### Calculated maximum atomic spin moment and density of states near the Fermi level of crystals of space group C2/m that contain palladium

The table below lists the calculated maximum atomic spin moment and density of states near the Fermi level of 10 crystals of space group C2/m that contain palladium. All values were obtained with WC in FLEUR. The crystal structures used here had been relaxed beforehand with a different method, PBEsol.

```
crystal  max. spin moment of an atom (μB)  DOS within 0.2 eV of the Fermi level (states/eV per atom)
Ni7Pd                                 0.7                                                        1.6
Ni3Pd                                 0.7                                                        1.6
Ni2PdPt                               0.8                                                        1.5
Co3Pd                                 1.8                                                        1.0
Co5Pd3                                1.9                                                        1.0
Co2PdPt                               1.9                                                        1.1
FeCo2Pd                               2.8                                                        1.0
Fe2PdPt                               2.9                                                        0.8
FePd3                                 3.1                                                        0.9
Mn2PdPt                               3.6                                                        0.9
```

Averaged over the 3 crystals that contain nickel, the density of states near the Fermi level is 1.6 states/eV per atom, compared with 1.0 states/eV per atom for the remaining ones. As a rule, though not without exceptions, a higher density of states near the Fermi level goes along with a smaller maximum atomic spin moment in this set. The trend does not hold for Co2PdPt and Co3Pd. Although the density of states near the Fermi level of Co2PdPt, 1.1 states/eV per atom, is higher than that of Co3Pd, 1.0 states/eV per atom, its maximum atomic spin moment is larger, at 1.9 μB against 1.8 μB.